We computed the density, volume per atom and density of states near the Fermi level of 13 crystals that contain molybdenum at the r2SCAN level in the unnamed code, and the table gathers the values. The mean atomic mass is not produced by the calculations but is fixed by the formula.

| crystal | structure | density (g/cm³) | volume per atom (Å³) | mean atomic mass (u) | DOS within 0.2 eV of the Fermi level (states/eV per atom) |
|---|---|---|---|---|---|
| Ag5RhMo2 | Amm2 | 10.5 | 16.42 | 104.27 | 0.92 |
| TiNbMo2 | Imm2 | 8.5 | 16.30 | 83.17 | 0.82 |
| TaMoCN | Pmm2 | 11.9 | 10.59 | 75.73 | 0.09 |
| TaMoC2 | R3m | 9.4 | 13.33 | 75.23 | 0.60 |
| TaNbMoC3 | I4mm | 10.3 | 10.93 | 67.64 | 0.36 |
| AlMo4SiN2 | P-6m2 | 7.8 | 12.48 | 58.36 | 0.82 |
| NbMo3C2N2 | P3m1 | 8.6 | 10.43 | 54.10 | 0.27 |
| Al5RhMo2 | P4/mmm | 6.0 | 14.82 | 53.72 | 0.70 |
| MoGeC2 | R3m | 6.4 | 12.49 | 48.15 | 0.36 |
| MoGeC2 | P3m1 | 6.4 | 12.40 | 48.15 | 0.42 |
| Ti2VMoN2 | Imm2 | 6.3 | 11.88 | 45.11 | 0.65 |
| VMoN2 | P-3m1 | 7.8 | 9.27 | 43.73 | 0.48 |
| GaMoO4 | Cmmm | 6.1 | 10.42 | 38.28 | 0.21 |

Of all the entries, Ag5RhMo2 reaches the highest density of states near the Fermi level (0.92 states/eV per atom), while TaMoCN has the lowest density of states near the Fermi level (0.09 states/eV per atom). Crystals with a larger volume per atom mostly show a higher density of states near the Fermi level too, although not every pair need follow this. TaMoCN and VMoN2 run against this pattern. TaMoCN has the larger volume per atom (10.59 Å³ vs. 9.27 Å³), and still its density of states near the Fermi level, 0.09 states/eV per atom, is lower than the 0.48 states/eV per atom found for VMoN2. AlMo4SiN2 and MoGeC2 (R3m) have almost the same volume per atom (12.48 Å³ and 12.49 Å³) but a clearly different density of states near the Fermi level: 0.82 states/eV per atom against 0.36 states/eV per atom. Splitting the table, we find a mean density of states near the Fermi level of 0.35 states/eV per atom for the 6 crystals that contain carbon and of 0.66 states/eV per atom for all others.

Not all of these crystals are necessarily accessible in practice, since calculations of this kind cannot show whether they can be made, and some exist only on paper.